**Point defects in crystals that contain lithium, calculated change in volume per atom and density of states near the Fermi level**

The table lists change in volume per atom and density of states near the Fermi level for 7 point defects in crystals that contain lithium. All values were calculated at the PBEsol level with GPAW.

<table>
<tr><th>crystal</th><th>crystal structure</th><th>defect</th><th>change in volume (%)</th><th>DOS within 0.4 eV of the Fermi level (states/eV per atom)</th></tr>
<tr><td>Li2InAg</td><td>F-43m</td><td>Cu-doped, cell of 32 atoms</td><td>-1.4</td><td>0.331</td></tr>
<tr><td>LiFeP</td><td>P4/nmm</td><td>12.5% Sb</td><td>3.5</td><td>0.530</td></tr>
<tr><td>LiGa2Ni</td><td>Heusler</td><td>Cu-doped, cell of 32 atoms</td><td>0.9</td><td>0.255</td></tr>
<tr><td>Li</td><td>R-3m</td><td>Au-doped, cell of 48 atoms</td><td>-2.9</td><td>0.461</td></tr>
<tr><td>Li2GaAu</td><td>F-43m</td><td>25% Pb</td><td>5.5</td><td>0.273</td></tr>
<tr><td>Li4ZnAg2Ge</td><td>R3m</td><td>Ga-doped, cell of 32 atoms</td><td>0.1</td><td>0.268</td></tr>
<tr><td>LiBeCuIr</td><td>F-43m</td><td>Zn-doped, cell of 32 atoms</td><td>0.7</td><td>0.250</td></tr>
</table>

LiFeP with 12.5% Sb has the highest density of states near the Fermi level here (0.530 states/eV per atom). Zn-doped LiBeCuIr has the lowest (0.250 states/eV per atom). In these crystals, density of states near the Fermi level and change in volume per atom do not appear to be related in any clear way. Li2GaAu with 25% Pb and Ga-doped Li4ZnAg2Ge have nearly the same density of states near the Fermi level, 0.273 states/eV per atom and 0.268 states/eV per atom. Their change in volume per atom differs clearly: 5.5 % against 0.1 %.